The table lists the band gap, mean nearest-neighbour distance and density of 6 crystals of four elements, calculated with sX-LDA in VASP. The mean atomic mass column was determined from the composition alone and did not depend on the calculations. Not all of the crystals considered here are known to be accessible in practice, since some exist only on paper, and calculations of this kind do not settle the question.

```
crystal             band gap (eV)  mean atomic mass (u)  mean nearest-neighbour distance (Å)  density (g/cm³)
InCd2AgSe4 (I-42m)           1.12                 95.42                                2.594            5.747
ZnCd2HgSe4 (Cm)              1.07                100.83                                2.541            6.278
GaB2SbAs2 (P3m1)             0.70                 60.49                                2.118            5.780
TlCd2AgSe4 (I-42m)           0.67                106.62                                2.631            6.304
Al2GaSbAs2 (P3m1)            0.62                 65.88                                2.453            4.579
ZnCdSn2Sb4 (I-4)             0.21                112.78                                2.698            5.859
```

The mean atomic mass tended to be higher where the density was higher, with some exceptions. Compared with ZnCdSn2Sb4, ZnCd2HgSe4 had a higher density (6.278 g/cm³ against 5.859 g/cm³) but a lower mean atomic mass (100.83 u against 112.78 u), contrary to the trend. ZnCdSn2Sb4 has heavier atoms than ZnCd2HgSe4 but is still less dense. The reason is that its atoms take up more room, at 31.966 Å³ per atom compared with 26.670 Å³. The 3 crystals that contain selenium had a mean density of 6.110 g/cm³, compared with 5.406 g/cm³ for the remainder. For InCd2AgSe4 and GaB2SbAs2, the density was almost equal, 5.747 g/cm³ versus 5.780 g/cm³, while the mean atomic mass was 95.42 u for InCd2AgSe4 and 60.49 u for GaB2SbAs2.